We start from 13 point defects in crystals that contain copper. For each of them the table gives the density of states near the Fermi level and outward shift of the neighbours, calculated at the PBEsol level with the unnamed plane-wave code.

| crystal | crystal structure | defect | DOS within 0.4 eV of the Fermi level (states/eV per atom) | mean outward shift of neighbours (Å) |
|---|---|---|---|---|
| La4Cu3Bi8 | P-4m2 | Cu vacancy (site 2 of 3), cell of 29 atoms | 0.45 | -0.066 |
| Ti2Al2Cu2PtIr | P-4m2 | Pt vacancy, cell of 31 atoms | 0.60 | -0.077 |
| AlCuAg | Imm2 | Al vacancy, cell of 26 atoms | 0.27 | -0.074 |
| In4CuAg | I422 | Cu vacancy, cell of 23 atoms | 0.41 | -0.030 |
| FeCu2Se2S | P3m1 | Fe-on-Cu antisite (next to 4 S), cell of 36 atoms | 0.51 | -0.048 |
| Al4CoCu2Ir | Cmm2 | Al vacancy (site 2 of 3), cell of 31 atoms | 0.27 | -0.026 |
| Cu3AsS4 | P-43m | As-on-S antisite, cell of 32 atoms | 0.42 | 0.079 |
| CuAu5Sn6 | C2/m | Sn vacancy (next to 6 Au), cell of 35 atoms | 0.40 | 0.028 |
| Ba2LuCu3O6 | P4/mmm | Cu vacancy (4-fold site), cell of 47 atoms | 0.42 | 0.085 |
| CuBiTeO | P4/nmm | Te vacancy, cell of 31 atoms | 0.14 | -0.320 |
| ThCu2H2 | P6/mmm | Th vacancy, cell of 29 atoms | 0.43 | 0.044 |
| Al3Cu | C2/m | Cu vacancy, cell of 47 atoms | 0.35 | -0.007 |
| Cu2Ag10Sn3Sb | Pm | Ag vacancy (site 7 of 10), cell of 31 atoms | 0.29 | -0.051 |

The density of states near the Fermi level is highest for the Pt vacancy in Ti2Al2Cu2PtIr, at 0.60 states/eV per atom, and lowest for the Te vacancy in CuBiTeO, at 0.14 states/eV per atom. The density of states near the Fermi level does not follow the outward shift of the neighbours in any recognisable way in this set.